### Crystals that contain cobalt: Young's modulus, longitudinal speed of sound and transverse speed of sound

This table covers 14 crystals that contain cobalt. The columns give Young's modulus, longitudinal speed of sound and transverse speed of sound, calculated with PET-OMat-S in UPET.

| crystal | structure | Young's modulus (GPa) | longitudinal speed of sound (km/s) | transverse speed of sound (km/s) |
|---|---|---|---|---|
| CoNiRu | Imm2 | 300 | 5.90 | 3.39 |
| CoRh | WC type | 257 | 5.19 | 3.19 |
| CoRuSi2 | P2_1 | 246 | 6.67 | 3.57 |
| MnCoNi | I4mm | 235 | 5.16 | 3.47 |
| Co10NiPd | P3m1 | 227 | 5.50 | 3.11 |
| Co2Ni3PdRu2 | Pmm2 | 226 | 5.48 | 2.92 |
| HfCoSi | half-Heusler | 150 | 4.91 | 2.49 |
| Co2Pd2SiGe | Pm | 138 | 5.05 | 2.37 |
| AlCoCu2 | R3m | 135 | 5.30 | 2.65 |
| CoAu | P4/mmm | 129 | 3.85 | 1.81 |
| CoCuAg | P3m1 | 119 | 4.49 | 2.18 |
| Fe8Co4Ni3Pd | Pmm2 | 117 | 4.90 | 2.23 |
| ZrCoGe2 | Pmc2_1 | 112 | 4.80 | 2.37 |
| NaCoF4 | Cmmm | 63 | 4.98 | 2.72 |

Where the transverse speed of sound is higher, the Young's modulus is mostly higher too. Compare NaCoF4 and CoAu. For NaCoF4, the transverse speed of sound is 2.72 km/s, for CoAu it is 1.81 km/s. So the transverse speed of sound of NaCoF4 is higher. But the Young's modulus of NaCoF4, 63 GPa, is lower than that of CoAu, 129 GPa. The crystals that contain ruthenium number 3. Their Young's modulus is 257 GPa on average, against 153 GPa for the others.